Collected below are the density, formation energy and mean nearest-neighbour distance of 10 crystals of three elements, obtained from SevenNet-l3i5 calculations carried out with SevenNet 0.13.0.

| crystal | density (g/cm³) | formation energy (eV/atom) | mean nearest-neighbour distance (Å) |
|---|---|---|---|
| WMoN (I4_1md) | 13.333 | −0.19 | 2.0849 |
| MnRhGe (P-62m) | 8.529 | −0.40 | 2.5346 |
| Al4Ni3Pt (P4/mmm) | 7.817 | −0.75 | 2.5259 |
| Pb3Te2S (P-3m1) | 7.748 | −0.45 | 3.1583 |
| Al3Co2Cu3 (P-6m2) | 6.178 | −0.20 | 2.3777 |
| Ba4Nb2O9 (P-3m1) | 5.494 | −2.78 | 2.2005 |
| ScGaO3 (R3c) | 4.914 | −2.65 | 1.9757 |
| Rb2SnF6 (P-3m1) | 4.102 | −2.80 | 2.2320 |
| ScAlO3 (Imma) | 4.075 | −3.19 | 1.9309 |
| Zn3CdS4 (Amm2) | 3.987 | −0.71 | 2.3691 |

A higher formation energy generally goes along with a higher density in this table. The tendency is not without exceptions. Thus Zn3CdS4 has a higher formation energy than Ba4Nb2O9 (−0.71 eV/atom against −2.78 eV/atom), yet its density is lower: 3.987 g/cm³ compared with 5.494 g/cm³.

Within this set, WMoN shows the highest formation energy and ScAlO3 the lowest. The 3 crystals that contain oxygen have a mean formation energy of −2.87 eV/atom, compared with −0.79 eV/atom for the rest.